### Calculated bulk modulus, elastic constant C11, maximum zone-centre phonon frequency without LO shift and volume per atom for crystals of space group I4/mmm

The 8 crystals of space group I4/mmm in the following table were each treated with PET-OMat-S in UPET, and the table shows the calculated bulk modulus, elastic constant C11, maximum zone-centre phonon frequency without LO shift and volume per atom.

\begin{tabular}{lrrrr}
\hline
crystal & bulk modulus (GPa) & C11 (GPa) & max. phonon at Γ, no LO shift (cm⁻¹) & volume per atom (Å³) \\
\hline
HgPb2Te2Se & 32 & 44.15 & 162 & 32.7 \\
Cd4SnSe5 & 55 & 87.73 & 147 & 24.5 \\
Mg3H2Cl4 & 25 & 49.75 & 1612 & 22.4 \\
ScAl8Co4 & 128 & 266.71 & 416 & 13.9 \\
CrCd2O4 & 150 & 202.20 & 649 & 12.1 \\
Sc4InN5 & 184 & 382.58 & 614 & 11.8 \\
Mn2CoNi12Pt & 186 & 333.59 & 282 & 11.4 \\
Ta2NbC3 & 304 & 531.13 & 600 & 11.3 \\
\hline
\end{tabular}

The volume per atom and the elastic constant C11 broadly move in opposite directions. A crystal with a larger volume per atom will usually have a lower elastic constant C11, though not always. Compare Cd4SnSe5 with Mg3H2Cl4: Cd4SnSe5 has the larger volume per atom (24.5 Å³ against 22.4 Å³) but the higher elastic constant C11 (87.73 GPa against 49.75 GPa).

At the top of the range for elastic constant C11 is Ta2NbC3, with 531.13 GPa. At the bottom is HgPb2Te2Se, with 44.15 GPa. The volume per atom hardly distinguishes Mn2CoNi12Pt from Ta2NbC3, with 11.4 Å³ against 11.3 Å³. The elastic constant C11, by contrast, is 333.59 GPa for Mn2CoNi12Pt and 531.13 GPa for Ta2NbC3.